Results for crystals that contain cobalt, Debye temperature, Young's modulus and elastic constant C13

Below are the Debye temperature, Young's modulus and elastic constant C13 for 10 crystals that contain cobalt, calculated with EAM as implemented in LAMMPS.

```
crystal,structure,elastic Debye temperature (K),Young's modulus (GPa),C13 (GPa)
FeCo2Ni,P-6m2,383.22,152.59,94.1
Co3Ni4Cu,P3m1,418.14,182.67,87.0
CoCu2Ag,P-6m2,260.47,85.41,84.8
Fe2CoNi,R-3m,353.75,128.40,76.8
CoCu,I4_1/amd,389.25,161.94,124.8
Fe2CoNi,P3m1,333.15,113.99,68.3
Co3NiPd4,R-3m,340.09,161.97,124.8
CoNiCu2,R-3m,407.66,175.83,72.3
Co3Ni2Pt,I4_1/amd,342.33,169.82,168.4
FeCoNi2,R-3m,401.80,166.12,83.5
```

The Young's modulus is highest for Co3Ni4Cu, at 182.67 GPa, and lowest for CoCu2Ag, at 85.41 GPa. Crystals with a higher Young's modulus tend to have a higher Debye temperature as well, though the trend is not strict. One pair that goes against the trend is Co3Ni2Pt and CoCu. The Young's modulus is 169.82 GPa for Co3Ni2Pt and 161.94 GPa for CoCu, while the Debye temperature is 342.33 K and 389.25 K, so the Debye temperature of Co3Ni2Pt is lower despite its higher Young's modulus.